# Screening of crystals of space group P4mm: band gaps

The table below lists the band gaps of 9 crystals of space group P4mm, calculated with PBEsol in GPAW 26.7.0. Prior to these calculations, all structures were relaxed with r2SCAN. The mean atomic mass given in the table is not a calculated quantity. It follows directly from the chemical formula.

| crystal | mean atomic mass (u) | band gap (eV) |
|---|---|---|
| Ba2HfTiO6 | 59.7 | 2.41 |
| NaPb2BiO6 | 74.2 | 0.29 |
| VPbO3 | 61.2 | 0.00 |
| SnPbBr2F2 | 87.3 | 1.97 |
| Sr2HfTiO6 | 49.8 | 2.53 |
| SnPbCl2F2 | 72.5 | 2.47 |
| SnPbI2F2 | 103.0 | 1.66 |
| NaZr2BiO6 | 51.0 | 2.80 |
| Ta3W3N4 | 115.0 | 0.00 |

In the majority of cases, the crystals of higher mean atomic mass are those of smaller band gap. An exception is SnPbBr2F2. Its mean atomic mass (87.3 u) is higher than that of VPbO3 (61.2 u), yet its band gap, 1.97 eV, is larger than the 0.00 eV of VPbO3. A steady fall in band gap is seen when one element is exchanged for the one below it in its group: SnPbCl2F2 2.47 eV, SnPbBr2F2 1.97 eV, SnPbI2F2 1.66 eV.